# Crystals that contain arsenic: band gaps

The values of band gaps in this table are calculated, not measured. They come from r2SCANh runs in VASP 6.6.1 for 13 crystals that contain arsenic. All calculations start from structures that had been relaxed with PBE. The column of mean atomic mass comes from the formula, not from the calculations.

```
crystal,band gap (eV),mean atomic mass (u)
In2AsP (P-4m2),0.8,83.88
In3AsP2 (Imm2),1.0,80.22
Sr4As2O (I4/mmm),2.1,73.76
KHfAsCl2 (P-6m2),1.3,72.68
Al3Sb2As (Imm2),1.9,66.56
Al4SbAs3 (R3m),1.5,56.81
CaMgAsBr (Pmm2),1.9,54.80
Al4SbAs2P (Amm2),1.6,51.31
NaMnAs (P4/nmm),1.6,50.95
Al4SbAsP2 (Cm),1.6,45.82
TaNbAs2O10 (P4mm),4.7,41.69
Al2AsP (P3m1),2.6,39.96
NbAsO5 (P4/nmm),4.6,35.40
```

- Of all entries, TaNbAs2O10 shows the largest band gap (4.7 eV). The smallest band gap belongs to In2AsP (0.8 eV).
- Crystals with a higher mean atomic mass mostly have a smaller band gap. The tendency has exceptions.
- Sr4As2O and Al4SbAs2P do not fit the tendency. The mean atomic mass is 73.76 u for Sr4As2O and 51.31 u for Al4SbAs2P. The band gap is 2.1 eV for Sr4As2O and 1.6 eV for Al4SbAs2P, so the band gap of Sr4As2O is larger.
- Likewise, Al3Sb2As has a higher mean atomic mass than NaMnAs, at 66.56 u compared with 50.95 u. Its band gap of 1.9 eV is nevertheless larger than the 1.6 eV of NaMnAs.
- Averaged over the 3 crystals that contain oxygen, the band gap is 3.8 eV. Averaged over all others, it is 1.6 eV.